**A table of crystals that contain antimony with their bulk modulus, Debye temperature and density**

For 9 crystals that contain antimony, the bulk modulus, Debye temperature and density were calculated with r2SCAN+rVV10, using the unnamed code, and are collected in the table that follows.

```
crystal       structure  bulk modulus (GPa)  elastic Debye temperature (K)  density (g/cm³)
PbSbS2Br           C2/m               33.36                         164.58            5.573
Bi5Sb3              R3m               37.53                         156.47            8.638
In2SbP             P3m1               54.73                         232.30            5.310
SrBiSbO6           P312               95.23                         357.34            6.301
YNiSb      half-Heusler              101.31                         357.26            7.134
Y2NiPtSb2         P-4m2              105.40                         308.62            8.388
SrSb2O6           P-31m              105.85                         418.76            5.492
YPtSb      half-Heusler              111.44                         276.75            9.547
RuSb2              Pnnm              131.04                         377.95            8.967
```

The bulk modulus ranges from 33.36 GPa for PbSbS2Br to 131.04 GPa for RuSb2. In most cases, the crystals whose bulk modulus is higher are also those whose Debye temperature is higher. The tendency does not hold in every case. Compare YPtSb and SrBiSbO6: the former has the higher bulk modulus (111.44 GPa against 95.23 GPa), but its Debye temperature is lower (276.75 K against 357.34 K). Calculations such as these cannot tell us whether every crystal listed can actually be made, and some are known only on paper.